Below are elastic constant C11, elastic constant C44, minimum optical phonon frequency and Young's modulus of 13 crystals that contain cadmium. All values come from PET-OMat-S calculations run in UPET.

| crystal | structure | C11 (GPa) | C44 (GPa) | min. optical phonon at Γ (cm⁻¹) | Young's modulus (GPa) |
|---|---|---|---|---|---|
| Zn3Cd5SeS7 | P3m1 | 79.89 | 18 | 22.66 | 54.99 |
| ZrCd2 | cubic Laves | 143.00 | 39 | 23.17 | 104.58 |
| Mg2Cd4Se3S3 | P3m1 | 71.42 | 15 | 24.51 | 43.92 |
| Cd5Se4S | R3m | 70.82 | 13 | 24.79 | 41.93 |
| Be3Cd2TeS4 | R3m | 79.00 | 25 | 29.49 | 66.28 |
| MnCdTe2 | P3m1 | 54.39 | 10 | 31.62 | 32.48 |
| CdNiTeSe | R3m | 57.84 | 8 | 35.85 | 22.78 |
| Mg2CdSn2S5 | I4/mmm | 102.61 | 14 | 38.77 | 64.98 |
| MgCd4S5 | I-4m2 | 83.81 | 26 | 43.45 | 49.19 |
| MnCd2 | P4/mmm | 84.53 | 29 | 47.30 | 59.14 |
| ZnCdSeS | P3m1 | 76.34 | 19 | 48.17 | 55.02 |
| LaCd2Ge2 | P-3m1 | 96.64 | 11 | 56.39 | 48.96 |
| CdCo4O5 | I-4m2 | 177.35 | 44 | 59.45 | 75.07 |

The Young's modulus is highest for ZrCd2 and lowest for CdNiTeSe, at 104.58 GPa and 22.78 GPa. Crystals with a higher elastic constant C44 mostly have a higher Young's modulus.

Not every pair follows this. For MgCd4S5 the elastic constant C44 is 26 GPa, for Mg2CdSn2S5 it is 14 GPa, yet the Young's modulus of MgCd4S5, at 49.19 GPa, is lower than the 64.98 GPa of Mg2CdSn2S5. Mean Young's modulus: 40.51 GPa for the 3 crystals that contain tellurium, 59.78 GPa for the rest.